**Crystals of space group P4_2/mnm: computed band gap, mean nearest-neighbour distance and density**

Listed here are the band gap, mean nearest-neighbour distance and density of 6 crystals of space group P4_2/mnm. All values were obtained from r2SCAN+rVV10 calculations run in the unnamed plane-wave code.

| crystal | band gap (eV) | mean nearest-neighbour distance (Å) | density (g/cm³) |
|---|---|---|---|
| HfO2 | 4.5 | 2.0809 | 9.3 |
| CdO | 0.1 | 2.1522 | 6.4 |
| V8N | 0.0 | 2.1914 | 6.3 |
| ZnO | 1.2 | 1.9322 | 5.5 |
| BeO | 8.1 | 1.6121 | 2.9 |
| CO2 | 7.2 | 1.1606 | 1.8 |

Mean nearest-neighbour distance and density follow each other loosely: the crystals with a larger mean nearest-neighbour distance are mostly those with a higher density. Exceptions exist, such as V8N compared with HfO2. The mean nearest-neighbour distance of V8N (2.1914 Å) is larger than that of HfO2 (2.0809 Å), but its density (6.3 g/cm³) is lower than 9.3 g/cm³. Of all entries, HfO2 has the highest density, at 9.3 g/cm³, while CO2 has the lowest density, at 1.8 g/cm³.